Crystals that contain tellurium: minimum direct gap, volume per atom and density

Listed below are 9 crystals that contain tellurium. For each, the minimum direct gap, volume per atom and density were obtained by calculation with PBEsol in GPAW.

| crystal | structure | minimum direct gap (eV) | volume per atom (Å³) | density (g/cm³) |
|---|---|---|---|---|
| ZnCu2SiTe4 | I-4 | 0.53 | 25.936 | 5.850 |
| Cd4TeSeS2 | Pm | 0.23 | 27.602 | 5.417 |
| Mg5HgTe2Se3S | Cm | 1.37 | 28.071 | 4.172 |
| Pb4TeSe2S | Cm | 0.28 | 28.721 | 8.285 |
| Te8S | C2 | 0.18 | 30.485 | 6.372 |
| Mg2Cd2Te3S | Pmm2 | 1.11 | 30.738 | 4.648 |
| CaTe | P6_3/mmc | 2.34 | 38.606 | 3.606 |
| Cs2TeI3Br3 | R3m | 1.77 | 40.100 | 4.665 |
| Cs2Te | Fdd2 | 2.11 | 53.310 | 4.085 |

The volume per atom ranges from 25.936 Å³ for ZnCu2SiTe4 to 53.310 Å³ for Cs2Te. A larger volume per atom goes, as a rule, with a larger minimum direct gap. Of Te8S and ZnCu2SiTe4, it is Te8S that has the larger volume per atom (30.485 Å³, against 25.936 Å³ for ZnCu2SiTe4). Its minimum direct gap, however, is smaller: 0.18 eV against 0.53 eV. Averaged over the 5 crystals that contain sulfur, the volume per atom is 29.123 Å³, compared with 39.488 Å³ for the others. Although the volume per atom of Te8S (30.485 Å³) is close to that of Mg2Cd2Te3S (30.738 Å³), their minimum direct gap differs markedly: 0.18 eV against 1.11 eV.